Below are 7 films with (110) faces that contain oxygen. Their work function and net spin moment per atom come from calculations with r2SCAN, run in the unnamed code. The atomic positions and cell shapes had already been relaxed with PBEsol. The present calculations start from those structures.

\begin{tabular}{lrrrr}
\hline
crystal & crystal structure & film & work function (eV) & net moment per atom (μB) \\
\hline
EuO(110) & rock salt & 7.0 Å & 2.47 & 3.50 \\
Ce2Eu3O5(110) & – & 9 Å, Ce at the surface & 2.47 & 2.46 \\
Eu3Y2O5(110) & – & 9 Å, Y at the surface & 3.44 & 2.29 \\
NbVO4(110) & I4\_1md & 9.4 Å & 5.75 & 0.33 \\
NiCuO4(110) & Imma & 6.0 Å & 6.67 & 0.17 \\
Ti3SeO5(110) & – & 10 Å, Se at the surface & 5.65 & 0.03 \\
Ti3SO5(110) & – & 10 Å, S at the surface & 6.04 & 0.02 \\
\hline
\end{tabular}

- The net spin moment per atom is largest for EuO(110) (3.50 μB) and smallest for Ti3SO5(110) (0.02 μB).
- The net spin moment per atom and the work function tend to move in opposite directions. A crystal with a larger net spin moment per atom usually has a smaller work function.
- Not every pair fits. Compare NbVO4(110) (net spin moment per atom 0.33 μB, work function 5.75 eV) with Ti3SeO5(110) (net spin moment per atom 0.03 μB, work function 5.65 eV). The net spin moment per atom is larger for NbVO4(110), and yet the work function is larger.